Static permittivity, density, refractive index and formation energy of crystals that contain oxygen

With PBEsol in VASP, the static permittivity, density, refractive index and formation energy were calculated for 13 crystals that contain oxygen. The results are listed in the table.

```
crystal     structure  static relative permittivity  density (g/cm³)  long-wavelength refractive index  formation energy (eV/atom)
ScHf2TaO8         I-4                            65              9.2                              2.31                       -3.43
HfGe2SnO8        Cmm2                            18              7.3                              2.15                       -2.19
Zr2HfTiO8         I-4                            48              6.9                              2.39                       -3.47
NaTi2BiO6          R3                            72              6.1                              2.60                       -2.53
ZrSiGeSnO8         Pm                            18              5.8                              2.13                       -2.36
TiSn2O6            C2                            11              5.5                              2.08                       -2.10
Sc2AlInO6          R3                            16              4.9                              2.12                       -2.98
Mg2HfTiO6        P4mm                            26              4.8                              2.00                       -2.90
Y2ScAlO6        P-6m2                            19              4.6                              2.02                       -3.50
V2ZnCdO7           C2                            23              4.6                              2.25                       -2.02
HfTi2O6            C2                             6              3.3                              1.81                       -3.12
RbClO4       P4_2/nmc                             5              2.9                              1.48                       -0.76
Al2O3            C2/c                             7              2.9                              1.65                       -3.00
```

At the top of the range in static permittivity stands NaTi2BiO6, with 72. At the bottom stands RbClO4, with 5. Crystals with a higher static permittivity mostly have a higher refractive index as well. This is a tendency, not a strict rule. Against this tendency, the refractive index of Mg2HfTiO6 (2.00) is lower than that of HfGe2SnO8 (2.15), although Mg2HfTiO6 has a higher static permittivity (26 against 18).